# Films that contain hafnium: mean nearest-neighbour distance and surface energy

Below you find the mean nearest-neighbour distance and surface energy of 8 films that contain hafnium. None of these values were measured. They were calculated with MACE-MPA-0 in MACE 0.3.16.

\begin{tabular}{lrrrr}
\hline
crystal & crystal structure & film & mean nearest-neighbour distance (Å) & surface energy (J/m²) \\
\hline
ZrHf2C3(10-10) & P-3m1 & 8.5 Å & 2.199 & 3.603 \\
ZrHfSi2(100) & P2\_1/m & 10.6 Å & 2.601 & 1.901 \\
ZrHfO4(100) & I-4m2 & 8.0 Å & 2.016 & 0.841 \\
SrHfO3(100) & I4/mcm & 8.7 Å & 2.130 & 1.224 \\
HfSnO4(010) & Cmmm & 13.8 Å & 2.038 & 1.032 \\
HfGeO4(100) & Cmmm & 12.9 Å & 1.924 & 0.655 \\
HfN(001) & rock salt & 9.1 Å & 2.199 & 1.364 \\
ZrHfTi2O8(100) & Imm2 & 10.1 Å & 1.931 & 0.726 \\
\hline
\end{tabular}

The mean nearest-neighbour distance is largest for ZrHfSi2(100). Its value is 2.601 Å. The mean nearest-neighbour distance is smallest for HfGeO4(100). Its value is 1.924 Å. There is a tendency in the table. Crystals with a larger mean nearest-neighbour distance generally show a higher surface energy. It holds for most crystals, but not necessarily for all. Take ZrHfSi2(100) and ZrHf2C3(10-10) as a counterexample. Their mean nearest-neighbour distance values are 2.601 Å and 2.199 Å. Their surface energy values are 1.901 J/m² and 3.603 J/m². So ZrHfSi2(100) has the larger mean nearest-neighbour distance, but its surface energy is lower.